### Computed values of change in volume per atom and distance to the site's neighbours for point defects in crystals that contain tin

The change in volume per atom and distance to the site's neighbours of 10 point defects in crystals that contain tin were calculated with GFN1-xTB by means of tblite. The values are reported in the table below.

| crystal | crystal structure | defect | change in volume (%) | mean distance to neighbours (Å) |
|---|---|---|---|---|
| Si5Ge3Sn2 | R3m | Sb-doped, cell of 30 atoms | 1.25 | 2.706 |
| Si4Sn | C2/m | Bi-doped, cell of 30 atoms | 0.64 | 2.701 |
| Si2GeSn | P3m1 | 11.1% Bi | 0.61 | 2.663 |
| Si3Sn5 | P-43m | P-doped, cell of 32 atoms | -0.15 | 2.600 |
| Si5GeSn2 | R3m | P-doped, cell of 48 atoms | -0.52 | 2.480 |
| Si5Sn | P3m1 | In-doped, cell of 24 atoms | -0.69 | 2.654 |
| SiGe3Sn2 | P3m1 | P-doped, cell of 24 atoms | -0.80 | 2.527 |
| Si4GeSn | P3m1 | As-doped, cell of 36 atoms | -1.00 | 2.545 |
| SiGeSn2 | Pmm2 | 25% As, +0.5% biaxial strain in the (001) plane | -4.01 | 2.564 |
| Si3Ge4Sn | Cm | 16.7% B | -5.16 | 2.221 |

As a rule, though not without exceptions, the crystals with the larger changes in volume per atom are also those with the larger distances to the site's neighbours. Comparison of P-doped Si5GeSn2 with SiGeSn2 with 25% As shows a departure from this pattern. The change in volume per atom of P-doped Si5GeSn2 is larger (-0.52 % compared with -4.01 %), whereas its distance to the site's neighbours is smaller (2.480 Å compared with 2.564 Å).